The following 14 sheets that contain bromine were calculated with PBE+D3(BJ) in VASP, and the table reports their band gap and energy above the bulk.

```json
[
  {"crystal": "YBr3", "form": "3 layers", "band gap (eV)": 3.75, "energy above the bulk (J/m²)": 0.182},
  {"crystal": "ZnGeBr6", "form": "single layer", "band gap (eV)": 1.47, "energy above the bulk (J/m²)": 0.206},
  {"crystal": "TiPbBr6", "form": "4 layers", "band gap (eV)": 1.21, "energy above the bulk (J/m²)": 0.220},
  {"crystal": "HgPBr", "form": "single layer", "band gap (eV)": 0.00, "energy above the bulk (J/m²)": 0.385},
  {"crystal": "TiBr3", "form": "single layer", "band gap (eV)": 0.00, "energy above the bulk (J/m²)": 0.252},
  {"crystal": "Fe2PBr", "form": "3 layers", "band gap (eV)": 0.00, "energy above the bulk (J/m²)": 0.579},
  {"crystal": "ZrBr", "form": "single layer", "band gap (eV)": 0.00, "energy above the bulk (J/m²)": 0.346},
  {"crystal": "TaAsBr", "form": "4 layers", "band gap (eV)": 0.00, "energy above the bulk (J/m²)": 0.654},
  {"crystal": "Sb4As3Br3", "form": "2 layers", "band gap (eV)": 0.00, "energy above the bulk (J/m²)": 0.382},
  {"crystal": "LaZrBr2", "form": "2 layers", "band gap (eV)": 0.00, "energy above the bulk (J/m²)": 0.336},
  {"crystal": "Zn2AsBr", "form": "2 layers", "band gap (eV)": 0.00, "energy above the bulk (J/m²)": 0.316},
  {"crystal": "NbBrN", "form": "3 layers", "band gap (eV)": 0.00, "energy above the bulk (J/m²)": 0.543},
  {"crystal": "Nb3Br8", "form": "3 layers", "band gap (eV)": 0.00, "energy above the bulk (J/m²)": 0.366},
  {"crystal": "MoPBr", "form": "4 layers", "band gap (eV)": 0.00, "energy above the bulk (J/m²)": 1.123}
]
```

The energies above the bulk range from 0.182 J/m² for YBr3 to 1.123 J/m² for MoPBr. There is a general tendency for the band gap to decrease as the energy above the bulk increases, with some departures from it. Averaged over the 3 crystals that contain phosphorus, the energy above the bulk is 0.696 J/m². The remaining crystals average 0.346 J/m².